The following table gives band gap and effective hole mass for 10 crystals of four elements, as calculated by GPAW 26.7.0 at the GLLB-SC level. The calculations use structures previously relaxed with r2SCAN+D3(BJ). Unlike the other columns, mean atomic mass does not come from the calculations but from the formula.

```
crystal             band gap (eV)  mean atomic mass (u)  hole mass (mₑ)
WMoTe2Se2 (P-6m2)           0.477                115.49             0.6
WMoTe2S2 (Cm)               1.395                 99.85             1.5
WMo3Se6S2 (Cm)              1.298                 84.14             1.0
WMoSe2S2 (Cm)               1.287                 83.64             0.9
W3MoTeS7 (Cm)               1.416                 83.29             0.8
GeSnSe3S (P3m1)             0.435                 76.72             0.5
HfPtSnS6 (Cm)               2.033                 76.07             1.2
ZrSn2Se3S3 (Cm)             1.079                 73.53             0.5
GeSn3Se4S4 (P-3m1)          0.607                 72.74             0.6
GeSnSe2S2 (C2/m)            0.654                 68.90             0.5
```

Crystals with a larger band gap tend to have a larger effective hole mass. The tendency does not hold for ZrSn2Se3S3 compared with WMoTe2Se2. Although ZrSn2Se3S3 has the larger band gap (1.079 eV, against 0.477 eV for WMoTe2Se2), its effective hole mass of 0.5 mₑ is smaller than the 0.6 mₑ of WMoTe2Se2. A further exception is W3MoTeS7, which has the larger band gap (1.416 eV against 1.298 eV for WMo3Se6S2), yet its effective hole mass is smaller than that of WMo3Se6S2 (0.8 mₑ against 1.0 mₑ). Mean effective hole mass: 0.7 mₑ for the 7 crystals that contain selenium, 1.2 mₑ for the rest.